**Calculation record: electron affinity and mean nearest-neighbour distance of films with (110) faces that contain nitrogen**

For 15 films with (110) faces that contain nitrogen, the electron affinity and mean nearest-neighbour distance were calculated with PBEsol, using Quantum ESPRESSO 7.5, and are listed below.

```
crystal	crystal structure	film	electron affinity (eV)	mean nearest-neighbour distance (Å)
ScAlGaN3(110)	I4mm	8.6 Å	2.60	2.0325
Y2Sc2InN5(110)	I4mm	9.4 Å	2.62	2.2246
Sc3Al2N5(110)	I4/mmm	8.7 Å	2.81	2.0682
YScInN3(110)	I4mm	9.4 Å	2.87	2.2334
ScIn2N3(110)	–	11 Å, Sc at the surface	2.88	2.0845
NbN(110)	I4_1md	5.1 Å	2.94	2.1109
MgSiN2(110)	I-42d	4.9 Å	3.05	1.7671
Sc3Ga2N5(110)	I4/mmm	6.6 Å	3.15	2.1191
AlN(110)	rock salt	8.6 Å	3.57	1.9447
Al5Ga2N7(110)	–	11 Å, Ga at the surface	3.58	1.8709
TaNO(110)	P2_1/c	10.5 Å	3.65	1.9885
Al2Ga5N7(110)	–	11 Å, Al at the surface	3.84	1.8909
InAlN2(110)	I-42d	10.0 Å	4.37	1.9223
BN(110)	zinc blende	6.4 Å	4.43	1.5062
Ga5B2N7(110)	–	11 Å, B at the surface	4.94	1.7705
```

Ordering the crystals by electron affinity shows that the mean nearest-neighbour distance is generally smaller where the electron affinity is larger. Sc3Ga2N5(110) and ScAlGaN3(110) depart from this tendency. The electron affinity of Sc3Ga2N5(110) is larger (3.15 eV against 2.60 eV), but its mean nearest-neighbour distance is larger (2.1191 Å against 2.0325 Å). InAlN2(110) and BN(110) have nearly the same electron affinity (4.37 eV and 4.43 eV) but clearly different mean nearest-neighbour distances (1.9223 Å and 1.5062 Å).